# Calculated effective electron mass, density, mean nearest-neighbour distance and band gap: crystals of two elements

Let me start with what is in the table: 9 crystals of two elements and their effective electron mass, density, mean nearest-neighbour distance and band gap, each value from a VASP calculation with r2SCAN+D3(BJ).

```
crystal  structure  electron mass (mₑ)  density (g/cm³)  mean nearest-neighbour distance (Å)  band gap (eV)
PtS2     CdI2 type               0.301            7.755                                 2.39          0.744
HgI2      P4_2/nmc               0.212            6.144                                 2.83          1.485
ZnO      rock salt               0.216            6.982                                 2.13          1.565
CuI         P4/nmm               0.230            6.080                                 2.64          2.072
RuO4          C2/c               2.365            3.768                                 1.69          2.581
CdBr2         R-3m               0.290            5.208                                 2.79          3.401
TeO2      P4_12_12               0.999            6.082                                 1.89          3.436
P2O3         Fd-3m               2.724            2.220                                 1.65          4.553
SF6          Im-3m               0.956            2.636                                 1.58          7.042
```

If we look down the effective electron mass column, P2O3 has the largest effective electron mass, 2.724 mₑ, while HgI2 has the smallest effective electron mass, 0.212 mₑ. On the whole, mean nearest-neighbour distance and effective electron mass pull in opposite directions, in the sense that crystals whose mean nearest-neighbour distance is larger mostly have a smaller effective electron mass.

Not every pair fits. With 1.69 Å, RuO4 has a larger mean nearest-neighbour distance than SF6 (1.58 Å), and still its effective electron mass of 2.365 mₑ is larger than that of SF6, 0.956 mₑ. Averaging the effective electron mass over the 4 crystals that contain oxygen gives 1.576 mₑ. Over the others it gives 0.398 mₑ.